For 9 films that contain nickel, the work function, density of states near the Fermi level and mean nearest-neighbour distance given here were computed at the PBEsol level using VASP 6.6.1.

| crystal | crystal structure | film | work function (eV) | DOS within 0.2 eV of the Fermi level (states/eV per atom) | mean nearest-neighbour distance (Å) |
|---|---|---|---|---|---|
| TiAl2CoNi2(010) | Amm2 | 4.0 Å | 4.376 | 0.74 | 2.27 |
| Co2NiSi6(10-10) | P-3m1 | 9.8 Å | 5.003 | 0.43 | 2.28 |
| Co2NiRuSi4(001) | – | 9 Å, Ni at the surface | 4.700 | 0.69 | 2.31 |
| Al3NiCu(11-20) | P3m1 | 8.1 Å | 4.700 | 0.33 | 2.40 |
| Ni2Pt(10-11) | P-3m1 | 8.5 Å | 5.161 | 1.62 | 2.42 |
| Zn2GaInNi4(110) | – | 8 Å, In at the surface | 4.494 | 0.55 | 2.44 |
| AlNi(110) | – | 10 Å, Al at the surface | 4.851 | 0.49 | 2.44 |
| Al2NiRu(110) | P4/mmm | 6.3 Å | 4.862 | 0.49 | 2.49 |
| Ni3Te2S(10-10) | – | 10 Å, S at the surface | 5.320 | 0.66 | 2.51 |

The densities of states near the Fermi level range from 0.33 states/eV per atom for Al3NiCu(11-20) to 1.62 states/eV per atom for Ni2Pt(10-11). No clear relation between the density of states near the Fermi level and the mean nearest-neighbour distance is apparent in this table.